### Calculated volume per atom and formation energy for crystals of three elements

For this exercise we calculated the volume per atom and formation energy of 7 crystals of three elements with PBEsol, using Quantum ESPRESSO, and collected the results in the table.

```
crystal    structure  volume per atom (Å³)  formation energy (eV/atom)
ScTaO4            Pc                  10.7                     -3.2692
LiTaO3          Pnma                  10.1                     -2.6786
Zr7HfC8         C2/m                  12.7                     -0.9456
Ru2SiGe       Pmn2_1                  13.9                     -0.4229
NiMoP          P-62m                  12.8                     -0.3222
Nb3Al2Mo3        R32                  15.9                     -0.2274
Cu4AuPd3        Pmm2                  13.4                     -0.0915
```

The volume per atom is largest for Nb3Al2Mo3, at 15.9 Å³, and smallest for LiTaO3, at 10.1 Å³. In most cases, the crystal with the larger volume per atom also has the higher formation energy. ScTaO4 and LiTaO3 go against this. The volume per atom is larger for ScTaO4 (10.7 Å³) than for LiTaO3 (10.1 Å³), whereas the formation energy of ScTaO4, -3.2692 eV/atom, is lower than that of LiTaO3, -2.6786 eV/atom.